Minimum direct gaps of crystals that contain antimony

In this example, 8 crystals that contain antimony are compared. Their minimum direct gaps were calculated with PBE, using CP2K. A different method, PBE+D3(BJ), had been used to relax the crystal structures before these calculations were made. The mean atomic mass is not calculated in the same way as the other columns. It is obtained from the formula alone.

\begin{tabular}{lrr}
\hline
crystal & minimum direct gap (eV) & mean atomic mass (u) \\
\hline
Sb3AsTe4Se2 (Pm) & 0.20 & 110.9 \\
Bi3Sb3Te4Se2 (P3m1) & 0.29 & 138.4 \\
ScSbTeSe2 (R3m) & 0.65 & 90.5 \\
NbSbCl8 (Cmmm) & 0.88 & 49.8 \\
KNbSb2O6 (P4mm) & 1.17 & 47.2 \\
TaSbF8 (C2/m) & 1.31 & 45.5 \\
HfSb2H2O6 (P-3m1) & 3.04 & 47.3 \\
ZrSb2H2O6 (P-3m1) & 3.22 & 39.3 \\
\hline
\end{tabular}

- When the crystals are compared in pairs, the one with the higher mean atomic mass usually has the smaller minimum direct gap.
- The trend does not hold everywhere. Compared with Sb3AsTe4Se2, Bi3Sb3Te4Se2 has a higher mean atomic mass (138.4 u against 110.9 u), but its minimum direct gap is larger (0.29 eV against 0.20 eV).
- For the 3 crystals that contain oxygen, the minimum direct gap averages 2.48 eV. The remaining crystals average 0.67 eV.